Calculated band gaps of crystals of space group P1

The following entries cover 8 crystals of space group P1. Their band gaps are calculated values, obtained with LDA in VASP. All structures used here had first been relaxed with PBE. The mean atomic mass requires no calculation beyond the formula itself.

| crystal | band gap (eV) | mean atomic mass (u) |
|---|---|---|
| Si3GeC2S2O2 | 2.2 | 27.70 |
| Mg2Zn2Si4P5N3 | 1.0 | 30.54 |
| Si3GeN4O2 | 4.0 | 24.49 |
| YGa9In2N12 | 1.2 | 46.42 |
| Hf2Sn2TeSe2S5 | 0.0 | 86.69 |
| Si8GeC | 0.0 | 30.93 |
| Hf3WO8 | 0.0 | 70.61 |
| AlInSiGeO7 | 2.7 | 32.23 |

A mean band gap of 2.2 eV is found for the 4 crystals that contain germanium, and one of 0.6 eV for the remainder. On the whole, the band gap is smaller where the mean atomic mass is higher. Compared with Si8GeC, YGa9In2N12 has the higher mean atomic mass (46.42 u against 30.93 u) and yet the larger band gap (1.2 eV against 0.0 eV).